Computed minimum direct gap, electron affinity and ionisation energy of films that contain gallium

For 8 films that contain gallium, we calculated the minimum direct gap, electron affinity and ionisation energy with PBE+D3(BJ), using GPAW 26.7.0. The results are given below. Structural relaxation had been carried out with PBE before the present calculations.

| crystal | crystal structure | film | minimum direct gap (eV) | electron affinity (eV) | ionisation energy (eV) |
|---|---|---|---|---|---|
| GaInSbP(11-20) | P3m1 | 4.3 Å | 1.6 | 3.61 | 5.064 |
| Ga3In2P5(100) | Imm2 | 4.0 Å | 1.9 | 3.71 | 5.586 |
| AlGaO3(100) | C2/m | 11.8 Å | 3.0 | 3.83 | 6.832 |
| GaBAs2(11-20) | R3m | 7.5 Å | 1.0 | 4.18 | 4.892 |
| Ga2InSb2P(11-20) | P3m1 | 6.5 Å | 0.6 | 4.32 | 4.801 |
| Ga2PN(11-20) | R3m | 7.1 Å | 1.1 | 4.35 | 5.334 |
| Al2GaP3(010) | Cc | 11.7 Å | 1.7 | 4.40 | 5.630 |
| Ga2AsN(11-20) | P3m1 | 5.4 Å | 0.9 | 4.50 | 5.016 |

AlGaO3(100) has the largest minimum direct gap in the table, and Ga2InSb2P(11-20) has the smallest minimum direct gap. The minimum direct gap mostly increases together with the ionisation energy. Compared with GaInSbP(11-20), Ga2PN(11-20) has a higher ionisation energy (5.334 eV against 5.064 eV) but a smaller minimum direct gap (1.1 eV against 1.6 eV), contrary to the trend.